**Calculated formation energy and minimum direct gap for crystals that contain zirconium**

For 9 crystals that contain zirconium I calculated the formation energy and minimum direct gap with r2SCAN+D3(BJ), using VASP 6.6.1. The results are in the table.

```
crystal     structure  formation energy (eV/atom)  minimum direct gap (eV)
ZrMo2O8         P-3m1                       -2.57                     3.66
Zr3Se4S2        P-3m1                       -1.67                     1.01
ZrHfS4           C2/m                       -1.88                     1.22
ZrHf2Se5S          Cm                       -1.62                     1.01
ZrHf2Te2S4       C2/m                       -1.58                     1.06
ZrSnSe4         P-3m1                       -1.01                     1.29
ZrSn3S8            Cm                       -0.87                     1.15
ZrSn3S8          P2/m                       -0.87                     1.37
ZrSn3S8          C2/m                       -0.87                     1.35
```

I see no clear relation between minimum direct gap and formation energy in this table. I split the table: the 4 crystals that contain tin average -0.91 eV/atom in formation energy, the remaining ones -1.86 eV/atom.